The elastic constant C11, formation energy, bulk modulus and transverse speed of sound of 8 crystals that contain antimony were calculated with PET-MAD-S 1.6, using UPET 0.3.1, and are given in the table.

```
crystal      structure  C11 (GPa)  formation energy (eV/atom)  bulk modulus (GPa)  transverse speed of sound (km/s)
In5Sb4As           R3m       79.1                     -0.2533                45.8                              1.97
In3Sb2P          I-4m2       85.5                     -0.2395                49.0                              2.08
In2SbP             R3m       84.8                     -0.2447                51.6                              2.09
Al3Ga4InSb8        R3m       87.9                     -0.2387                48.1                              2.28
Al4GaSb5           I-4       80.0                     -0.2552                50.5                              2.44
Al7Sb6As           R3m       94.9                     -0.2942                52.9                              2.61
InB3Sb4          P-43m      125.3                      0.4438                78.5                              2.73
AlGa2SbAs2       I-4m2      118.5                     -0.4092                61.9                              2.77
```

Of all entries, InB3Sb4 has the highest bulk modulus, 78.5 GPa, and In5Sb4As the lowest bulk modulus, 45.8 GPa. On the whole, transverse speed of sound follows bulk modulus: the higher the bulk modulus, the higher the transverse speed of sound, with exceptions. Compare In3Sb2P and Al3Ga4InSb8. In3Sb2P has a higher bulk modulus (49.0 GPa vs 48.1 GPa), but its transverse speed of sound is lower: 2.08 km/s vs 2.28 km/s.